The following table gives calculated band gaps for 9 crystals of space group Cm. The calculations used PBEsol+D3(BJ) as implemented in GPAW. A relaxation with PBE+D3(BJ) preceded these calculations and supplied the crystal structures. The mean atomic mass is not a calculated result but follows directly from the chemical formula.

```
crystal	mean atomic mass (u)	band gap (eV)
GaSb2AsP2	75.02	0.0
BiSbSe3	113.53	0.2
In6Te5S	113.25	0.2
Bi2Sb2Te2Se3S	118.57	0.5
In6Se5S	92.99	0.6
Ga3Te2Se	90.56	0.7
Al3In3Se4S2	67.12	1.0
Cd2SbPS6	56.99	1.2
AlCuBr2Cl2	53.54	1.5
```

The band gap is largest for AlCuBr2Cl2, with 1.5 eV, and smallest for GaSb2AsP2, with 0.0 eV. A higher mean atomic mass tends to go with a smaller band gap, although not in every case. One departure from the trend concerns Bi2Sb2Te2Se3S and GaSb2AsP2. The mean atomic mass is 118.57 u for Bi2Sb2Te2Se3S and 75.02 u for GaSb2AsP2, while the band gap is 0.5 eV and 0.0 eV respectively, so the band gap of Bi2Sb2Te2Se3S is larger.

Whether all of these crystals can be prepared is not shown by such calculations, and several exist only in theory.